**Computed density and volume per atom of crystals of space group P1**

This table collects density and volume per atom for 8 crystals of space group P1, each calculated with PBEsol in the unnamed code.

```
crystal	density (g/cm³)	volume per atom (Å³)
Ge8S7	4.4	20.4
LaF2	5.2	19.0
Ga2Cu	7.5	15.0
Al8B4P9N3	2.7	14.9
Ta2N	15.8	13.2
Ni11Si4	7.8	10.8
AlN	3.3	10.5
VN2	5.9	7.4
```

Sorting the table by density leaves the volume per atom without any clear pattern. Density is the mean atomic mass divided by the volume per atom. With mass in u and volume in Å³, multiplying by 1.6605 gives g/cm³. The largest volume per atom in the table belongs to Ge8S7, at 20.4 Å³, and the smallest to VN2, at 7.4 Å³. For the 4 entries that contain nitrogen, the mean volume per atom comes to 11.5 Å³, while the rest come to 16.3 Å³.